Results for crystals of the ReO3 type: mean nearest-neighbour distance, Poisson's ratio and density

The table lists mean nearest-neighbour distance, Poisson's ratio and density for 7 crystals of the ReO3 type. We compute all values with r2SCAN in VASP.

<table>
<tr><th>crystal</th><th>mean nearest-neighbour distance (Å)</th><th>Poisson's ratio</th><th>density (g/cm³)</th></tr>
<tr><td>MoO3</td><td>1.894</td><td>0.2740</td><td>4.395</td></tr>
<tr><td>WO3</td><td>1.899</td><td>0.2751</td><td>7.024</td></tr>
<tr><td>ReO3</td><td>1.883</td><td>0.2826</td><td>7.283</td></tr>
<tr><td>ScF3</td><td>2.021</td><td>0.2994</td><td>2.564</td></tr>
<tr><td>WS3</td><td>2.329</td><td>0.3079</td><td>4.604</td></tr>
<tr><td>WSe3</td><td>2.453</td><td>0.3239</td><td>5.917</td></tr>
<tr><td>BiF3</td><td>2.260</td><td>0.3527</td><td>4.784</td></tr>
</table>

Among these crystals, BiF3 shows the highest Poisson's ratio (0.3527), while MoO3 shows the lowest (0.2740). The table shows the mean nearest-neighbour distance mostly following the Poisson's ratio: higher Poisson's ratio, larger mean nearest-neighbour distance. ReO3 and MoO3 do not fit the tendency. With the higher Poisson's ratio (0.2826 against 0.2740), ReO3 still has the smaller mean nearest-neighbour distance (1.883 Å against 1.894 Å). Down one group of the periodic table the Poisson's ratio increases step by step: WO3 0.2751, WS3 0.3079, WSe3 0.3239. Among these crystals, 3 contain oxygen. Their Poisson's ratio averages 0.2772, while the rest average 0.3210.